# Effective electron mass, electronic permittivity, volume per atom and density of crystals that contain beryllium from calculation

The following table gives calculated values of effective electron mass, electronic permittivity, volume per atom and density for 8 crystals that contain beryllium. The calculations were carried out in VASP 6.6.1 at the PBE+D3(BJ) level.

```
crystal        electron mass (mₑ)  electronic relative permittivity  volume per atom (Å³)  density (g/cm³)
BeSnS2 (Cm)                  0.48                              8.58                 19.68             4.05
Be4I5Br3 (P1)                0.90                              3.59                 31.13             4.05
Be2IBr3 (Cm)                 0.57                              3.28                 28.45             3.74
BeBr2 (Ibam)                 0.42                              3.12                 26.29             3.55
Be2Br3Cl (Cm)                0.38                              2.99                 25.45             3.19
BeBrCl (Pbam)                0.47                              2.85                 24.54             2.81
Be2BrCl3 (Cm)                0.47                              2.75                 23.35             2.42
BeCl2 (Ibam)                 0.66                              2.65                 22.10             2.00
```

The electronic permittivity spans a range from 2.65 for BeCl2 up to 8.58 for BeSnS2. The electronic permittivity and the density broadly rise together: crystals whose electronic permittivity is higher usually also have a higher density. For the 4 crystals that contain chlorine, the mean electronic permittivity is 2.81, and for all other crystals in the table it is 4.64.